**Density and volume per atom of crystals of two elements**

Table 1 gives calculated values of density and volume per atom for 16 crystals of two elements. The calculations used r2SCAN and were run in VASP.

| crystal | structure | density (g/cm³) | volume per atom (Å³) |
|---|---|---|---|
| BiN3 | Fm-3m | 9.29 | 11.21 |
| AuSb3 | Im-3m | 9.01 | 25.91 |
| PbSe | rock salt | 8.08 | 29.42 |
| Cd2O3 | P-3m1 | 7.02 | 12.91 |
| AlNi2 | P6/mmm | 6.89 | 11.59 |
| SnO2 | I4_1/amd | 6.11 | 13.66 |
| Zr2O | P4_2/nmc | 5.87 | 18.71 |
| BAs | zinc blende | 5.19 | 13.71 |
| As2S | P4/nmm | 4.78 | 21.07 |
| TiO2 | P4_2/nmc | 4.51 | 9.81 |
| Ti3O5 | C2/m | 4.27 | 10.86 |
| BeSe | zinc blende | 4.24 | 17.25 |
| MgTe | P6_3/mmc | 3.96 | 31.82 |
| Si3Sn | R3m | 3.59 | 23.49 |
| CaF2 | P4/mmm | 3.17 | 13.64 |
| NaF | zinc blende | 2.15 | 16.25 |

At 9.29 g/cm³, the density of BiN3 is the highest in the set. At 2.15 g/cm³, that of NaF is the lowest. No systematic trend links the density to the volume per atom in this set. Dividing the mean atomic mass by the volume per atom yields the density. The factor 1.6605 converts u/Å³ to g/cm³.